This entry collects the linear thermal expansion coefficient at 300 K, Debye temperature, band gap and Poisson's ratio of 8 crystals that contain magnesium. All values come from PBEsol calculations run in VASP 6.6.1.

| crystal | structure | linear thermal expansion at 300 K (×10⁻⁶/K) | elastic Debye temperature (K) | band gap (eV) | Poisson's ratio |
|---|---|---|---|---|---|
| LiMg2Ag3 | P-3m1 | 23.0 | 261.5 | 0.0 | 0.329 |
| Mg3PbSe4 | Pm-3m | 21.4 | 301.9 | 0.0 | 0.249 |
| LiMgRhSn | F-43m | 14.3 | 355.1 | 0.0 | 0.291 |
| Mg4AgPd3Sb4 | P-43m | 13.4 | 263.6 | 0.0 | 0.331 |
| MgPd3 | Cu3Au type | 11.9 | 305.1 | 0.0 | 0.357 |
| CaMg2C3N6 | C2/m | 10.7 | 487.2 | 3.7 | 0.369 |
| Mg4H3F5 | Imm2 | 9.4 | 617.5 | 5.0 | 0.268 |
| MgTiB4 | Pmmm | 6.3 | 1153.0 | 0.0 | 0.142 |

Of the crystals in the table, MgTiB4 has the highest Debye temperature, at 1153.0 K, and LiMg2Ag3 has the lowest, at 261.5 K. As a rule, though with exceptions, a crystal whose linear thermal expansion coefficient at 300 K is larger has a lower Debye temperature. Not every pair follows it, however. For Mg3PbSe4 the linear thermal expansion coefficient at 300 K is 21.4 ×10⁻⁶/K and for Mg4AgPd3Sb4 it is 13.4 ×10⁻⁶/K, so Mg3PbSe4 has the larger linear thermal expansion coefficient at 300 K, but its Debye temperature of 301.9 K is higher than the 263.6 K found for Mg4AgPd3Sb4.